Formation energy and mean nearest-neighbour distance computed for crystals that contain arsenic

Values of formation energy and mean nearest-neighbour distance for 17 crystals that contain arsenic follow. They were calculated with PBE+D3(BJ) in SIESTA. The mean atomic mass is not calculated but follows from the formula.

| crystal | structure | formation energy (eV/atom) | mean nearest-neighbour distance (Å) | mean atomic mass (u) |
|---|---|---|---|---|
| In4SbAsP2 | P-42m | −0.12 | 2.6350 | 90 |
| In7SbAs2P4 | Cm | −0.15 | 2.5956 | 86 |
| Ga2InSbAs2 | P3m1 | −0.15 | 2.5711 | 88 |
| Ga4BAs5 | R3m | −0.15 | 2.3574 | 66 |
| In5As4P | R3m | −0.18 | 2.6274 | 90 |
| Al2Ga2In4SbAs7 | Amm2 | −0.24 | 2.5407 | 81 |
| Al2In3As3P2 | R3m | −0.28 | 2.5053 | 69 |
| AlInAs2 | F-43m | −0.30 | 2.5241 | 73 |
| Ga7SbAs2P4 | Cm | −0.31 | 2.4043 | 63 |
| Al2Ga2As3N | Cm | −0.35 | 2.2056 | 54 |
| Ga8As3P5 | Pm | −0.35 | 2.3891 | 59 |
| Al7SbAs2P4 | Cm | −0.45 | 2.4016 | 42 |
| Li3As | P6/mmm | −0.56 | 2.4960 | 24 |
| Ba2NaLiAs2 | P-62m | −1.04 | 3.0765 | 76 |
| Mg2AsCl | P3m1 | −1.14 | 2.5412 | 40 |
| CsRbAs2O4 | Pmc2_1 | −1.52 | 2.0876 | 54 |
| RbAsO2 | Pbcm | −1.53 | 2.0535 | 48 |

- Crystals with a higher mean atomic mass mostly have a higher formation energy.
- The trend does not hold for Ba2NaLiAs2 and Ga7SbAs2P4. Ba2NaLiAs2 has the higher mean atomic mass, 76 u against 63 u, but its formation energy is lower, −1.04 eV/atom against −0.31 eV/atom.
- The tendency fails for Al2Ga2In4SbAs7 and Ga4BAs5 too: although the mean atomic mass of Al2Ga2In4SbAs7 (81 u) is higher than that of Ga4BAs5 (66 u), its formation energy (−0.24 eV/atom) is lower than that of Ga4BAs5 (−0.15 eV/atom).
- The highest formation energy belongs to In4SbAsP2, at −0.12 eV/atom. The lowest formation energy belongs to RbAsO2, at −1.53 eV/atom.
- Mean formation energy: −0.20 eV/atom for the 7 crystals that contain indium, −0.74 eV/atom for the rest.
- The series Al7SbAs2P4 −0.45 eV/atom, Ga7SbAs2P4 −0.31 eV/atom, In7SbAs2P4 −0.15 eV/atom changes one element down a group, and the formation energy grows with each step.